**Films with (100) faces: mean nearest-neighbour distance and surface energy**

Each of the 11 films with (100) faces in the table has its mean nearest-neighbour distance and surface energy listed, as calculated with EAM in LAMMPS 22 Jul 2025.

| crystal | crystal structure | film | mean nearest-neighbour distance (Å) | surface energy (J/m²) |
|---|---|---|---|---|
| NiCu(100) | C2/m | 6.2 Å | 2.48 | 1.9 |
| TaNi3(100) | Pmmn | 8.4 Å | 2.48 | 2.1 |
| Fe3Ni2Pt(100) | Cmmm | 5.4 Å | 2.49 | 2.1 |
| Ta2Ni3(100) | P4/nmm | 9.4 Å | 2.51 | 2.2 |
| Ti2Mo3(100) | C2/m | 12.7 Å | 2.67 | 1.7 |
| TiCu(100) | Pnma | 10.4 Å | 2.70 | 1.6 |
| W5Mo2(100) | Fmmm | 6.4 Å | 2.72 | 2.8 |
| TiW(100) | P2_1/m | 10.9 Å | 2.73 | 2.3 |
| TaWMo(100) | I4mm | 9.5 Å | 2.74 | 2.6 |
| TiMo(100) | Cmmm | 6.3 Å | 2.76 | 2.0 |
| Ag2Pd(100) | C2/m | 16.9 Å | 2.77 | 1.4 |

TiMo(100) and Ag2Pd(100) have nearly the same mean nearest-neighbour distance (2.76 Å and 2.77 Å) but clearly different surface energies: 2.0 J/m² and 1.4 J/m². The surface energies do not follow the mean nearest-neighbour distances in any recognisable pattern.